### Change in volume per atom, distance to the site's neighbours and maximum gap near the Fermi level in bismuth-doped crystals that contain sulfur, computed values

The table lists change in volume per atom, distance to the site's neighbours and maximum gap near the Fermi level for 6 bismuth-doped crystals that contain sulfur, all calculated at the PBE level with Quantum ESPRESSO.

| crystal | crystal structure | defect | change in volume (%) | mean distance to neighbours (Å) | max. gap near the Fermi level (eV) |
|---|---|---|---|---|---|
| K2S | antifluorite | Bi-doped, cell of 24 atoms | 5.522 | 3.49 | 1.1 |
| Sr4Se3S | R-3m | Bi-doped, cell of 32 atoms | 2.745 | 3.25 | 1.3 |
| CdSnS3 | R-3 | Bi-doped, cell of 30 atoms | 2.670 | 2.78 | 0.6 |
| Cd6SeS5 | P3m1 | Bi-doped, cell of 36 atoms | 2.275 | 2.82 | 1.1 |
| SnS2 | Fd-3m | Bi-doped, cell of 24 atoms | 2.010 | 2.76 | 0.5 |
| Rb2TeS | P3 | Bi-doped, cell of 36 atoms | 0.665 | 2.57 | 0.4 |

Crystals with a larger change in volume per atom mostly have a larger distance to the site's neighbours as well, though not in every case. Compare Bi-doped CdSnS3 with Bi-doped Cd6SeS5. The change in volume per atom of Bi-doped CdSnS3 is 2.670 %, that of Bi-doped Cd6SeS5 2.275 %, and yet the distance to the site's neighbours of Bi-doped CdSnS3 (2.78 Å) is smaller than that of Bi-doped Cd6SeS5 (2.82 Å). The change in volume per atom ranges from 0.665 % for Bi-doped Rb2TeS to 5.522 % for Bi-doped K2S.